Computed maximum atomic spin moment and distance to the site's neighbours of point defects in crystals that contain cobalt

The following table collects the calculated maximum atomic spin moment and distance to the site's neighbours of 19 point defects in crystals that contain cobalt. The calculations were carried out in VASP at the PBEsol level.

```
crystal,crystal structure,defect,max. spin moment of an atom (μB),mean distance to neighbours (Å)
Al2CoIr,P4/mmm,25% Ga,0.26,2.70
TaCo6W,P-6m2,16.7% Pt,0.50,2.59
TiTa2NbCo8,P3m1,12.5% Al,0.52,2.37
Co2Pd,Immm,25% Ni,1.83,2.56
CoPtO2,R-3m,"Fe-doped, cell of 28 atoms",0.75,1.89
MnCoNi3Pt3,P4mm,16.7% Fe,3.38,2.59
NbCoPb,Imm2,"25% Fe, +3% biaxial strain in the (110) plane",1.13,2.62
Al2CoAg,P4/mmm,"25% Ni, −3% biaxial strain in the (001) plane",0.36,2.45
Fe2CoNiB4,Pm,25% Cu,0.00,2.16
MnFeCo3Ni3,P4mm,8.33% Ir,2.64,2.51
Al5Co2NiCu2,P4mm,20% Si,0.51,2.61
YCo5,P6/mmm,3.33% Cu,1.46,2.41
Co2NiAg,P3m1,25% Cu,1.75,2.54
MnCo2Sn,Heusler,12.5% Ga,3.17,2.47
CoSi,CsCl type,12.5% Pt,0.40,2.51
Fe3CoNi2,P3m1,16.7% Pt,2.66,2.63
Nb3Co3Si2Ge,P-6,25% Ga,0.37,2.55
CoCuPt,P3m1,25% Ag,1.75,2.67
Al2Co,CdI2 type,5.56% Ga,0.47,2.45
```

Of all crystals listed, Al2CoIr with 25% Ga has the largest distance to the site's neighbours (2.70 Å) and Fe-doped CoPtO2 the smallest (1.89 Å). A relation between the maximum atomic spin moment and the distance to the site's neighbours is not apparent from these data.